## Table of minimum direct gap and mean nearest-neighbour distance for sheets that contain zirconium

Listed below are 10 sheets that contain zirconium. For each, the minimum direct gap and mean nearest-neighbour distance were calculated with PBEsol, using VASP.

| crystal | minimum direct gap (eV) | mean nearest-neighbour distance (Å) |
|---|---|---|
| ZrO2 | 4.7 | 2.11 |
| ZrS3 | 1.1 | 2.33 |
| Zr2BrN2Cl | 2.0 | 2.35 |
| Zr2HfS6 | 1.2 | 2.54 |
| ZrSn3S8 | 1.2 | 2.56 |
| ZrPtSnSe6 | 1.0 | 2.56 |
| ZrCl2 | 0.6 | 2.58 |
| ZrVPTe2 | 0.3 | 2.58 |
| Zr4Se7S | 0.9 | 2.62 |
| Zr2HfSe6 | 1.1 | 2.66 |

A larger minimum direct gap tends to go with a smaller mean nearest-neighbour distance. The rule does not hold for every pair. Zr2HfSe6 and ZrCl2 go against this tendency. Zr2HfSe6 has the larger minimum direct gap of the two (1.1 eV against 0.6 eV). Yet its mean nearest-neighbour distance is larger (2.66 Å against 2.58 Å). Likewise, Zr2HfS6 runs against the tendency when compared with ZrS3. Its minimum direct gap of 1.2 eV is larger than the 1.1 eV of ZrS3. Its mean nearest-neighbour distance of 2.54 Å is larger than the 2.33 Å of ZrS3. The largest mean nearest-neighbour distance in the table belongs to Zr2HfSe6, at 2.66 Å. The smallest belongs to ZrO2, at 2.11 Å.